### Computed Fermi velocity, density of states near the Fermi level and mean nearest-neighbour distance of crystals of space group P4/mmm

For 11 crystals of space group P4/mmm we computed the Fermi velocity, density of states near the Fermi level and mean nearest-neighbour distance at the PBE level in VASP. The results are given in the following table. Unlike the other columns, the mean atomic mass is simply worked out from the formula.

| crystal | mean Fermi velocity (×10⁵ m/s) | DOS within 0.2 eV of the Fermi level (states/eV per atom) | mean nearest-neighbour distance (Å) | mean atomic mass (u) |
|---|---|---|---|---|
| MnNi3 | 1.98 | 1.83 | 2.503 | 58 |
| La2ZnPd | 3.67 | 1.00 | 3.210 | 112 |
| NiRuGe2 | 3.92 | 0.56 | 2.587 | 76 |
| MgCuPBr | 4.12 | 0.62 | 2.595 | 50 |
| Y2ZnPt | 4.56 | 0.60 | 3.044 | 110 |
| NbAu | 5.15 | 0.99 | 2.790 | 145 |
| TaIr | 6.29 | 0.74 | 2.813 | 187 |
| TiTaN2 | 7.77 | 0.47 | 2.164 | 64 |
| AlNi2Si | 7.77 | 0.27 | 2.468 | 43 |
| Zn2CuAg | 11.97 | 0.25 | 2.621 | 76 |
| MgIn | 12.55 | 0.41 | 3.189 | 70 |

On the whole, the mean nearest-neighbour distance goes up with the mean atomic mass: where the mean atomic mass is higher, the mean nearest-neighbour distance is mostly larger too. One exception is NbAu compared with MgIn: NbAu has the higher mean atomic mass of the two (145 u against 70 u), yet its mean nearest-neighbour distance is smaller (2.790 Å against 3.189 Å).